# Results for formation energy and volume per atom of crystals of two elements

The table lists the formation energy and volume per atom of 18 crystals of two elements, as calculated with PBEsol in VASP 6.6.1. Unlike the other columns, the mean atomic mass follows directly from the formula.

| crystal | formation energy (eV/atom) | mean atomic mass (u) | volume per atom (Å³) |
|---|---|---|---|
| Lu2Y (R-3m) | 0.01 | 146.3 | 28.64 |
| HgPb (WC type) | 0.00 | 203.9 | 26.80 |
| LaGe2 (P6/mmm) | -0.70 | 94.7 | 23.21 |
| Cd7Sb (P4/mmm) | 0.05 | 113.6 | 22.08 |
| Ga3Cd5 (Pmmm) | 0.06 | 96.4 | 20.05 |
| Ta3Nb (Fm-3m) | 0.00 | 158.9 | 17.63 |
| GeP2 (Pa-3) | 0.02 | 44.9 | 17.39 |
| CrAu4 (C2/m) | 0.04 | 168.0 | 16.44 |
| CuGe2 (I4/mmm) | 0.25 | 69.6 | 15.94 |
| AgPt (Pm) | -0.01 | 151.5 | 15.62 |
| Ru2P3 (P6_3/mmc) | -0.14 | 59.0 | 14.81 |
| Al4Rh3 (Cm) | -0.75 | 59.5 | 14.72 |
| ScN (NiAs type) | -1.74 | 29.5 | 11.56 |
| TiN (Pm-3m) | -0.85 | 30.9 | 11.38 |
| GaN (R3m) | -0.62 | 41.9 | 11.36 |
| Co3Ni2 (P-3m1) | 0.00 | 58.8 | 10.37 |
| MnFe7 (P-6m2) | -0.03 | 55.7 | 9.86 |
| Be12Co (I4/mmm) | -0.03 | 12.9 | 7.95 |

The largest volume per atom in the table is found for Lu2Y (28.64 Å³), the smallest for Be12Co (7.95 Å³). Crystals with a higher mean atomic mass tend to have a larger volume per atom as well.

An exception is found in CrAu4 and LaGe2: the mean atomic mass of CrAu4 is higher (168.0 u against 94.7 u), yet its volume per atom is smaller (16.44 Å³ against 23.21 Å³). A deviation of the same kind is observed for Al4Rh3 relative to GeP2. The mean atomic mass of Al4Rh3 is higher, at 59.5 u against 44.9 u, but a smaller volume per atom is obtained for it (14.72 Å³ against 17.39 Å³). Averaged over the 3 crystals that contain nitrogen, the volume per atom is 11.43 Å³, while the remaining crystals average 17.43 Å³.